Calculations with PBE0 in VASP were made for 7 crystals of space group I-4m2 that contain oxygen, and the band gaps obtained from them are listed below. The calculations started from structures that had already been relaxed with PBEsol. The mean atomic mass was derived from the formula of each crystal rather than from the calculations. Calculations of this kind did not show whether all of these crystals could be made, and some of them existed only on paper.

```
crystal     band gap (eV)  mean atomic mass (u)
ScTaO4               4.91                    48
HfTiO4               4.48                    48
ScNbSi2O8            5.36                    27
LaYV2O8              5.28                    38
La3Ti2N3O4           2.98                    52
ScNbGe2O8            5.59                    34
TaAlO4               4.47                    45
```

The values of the band gap spanned the range between La3Ti2N3O4, with 2.98 eV, and ScNbGe2O8, with 5.59 eV. As a tendency, the mean atomic mass decreased across the table as the band gap increased. This did not hold for ScTaO4 and TaAlO4. The band gap of ScTaO4 was larger (4.91 eV against 4.47 eV), while its mean atomic mass was higher (48 u against 45 u). Crystals that contain scandium, of which there were 3, had a mean band gap of 5.29 eV, compared with 4.30 eV for all others.